Table of reflectance at 589 nm and refractive index at 193 nm for crystals that contain selenium

For 6 crystals that contain selenium, the reflectance at 589 nm and refractive index at 193 nm were calculated with r2SCAN (shifted to the HSE12 gap) in VASP and are given in the table.

| crystal | reflectance at 589 nm (%) | refractive index at 193 nm |
|---|---|---|
| Ga2TeSeS (Cc) | 20 | 2.507 |
| AlGa3Te2Se2S2 (P1) | 19 | 2.618 |
| AlGaTeSeS (Cc) | 18 | 2.750 |
| Al2TeSeS (Cc) | 17 | 2.767 |
| Al3GaTe2Se2S2 (P1) | 17 | 2.878 |
| ZnCu2GeSe4 (I-42m) | 30 | 2.463 |

Among these crystals, the refractive index at 193 nm is highest for Al3GaTe2Se2S2 (2.878) and lowest for ZnCu2GeSe4 (2.463). Most crystals with a higher reflectance at 589 nm show a lower refractive index at 193 nm.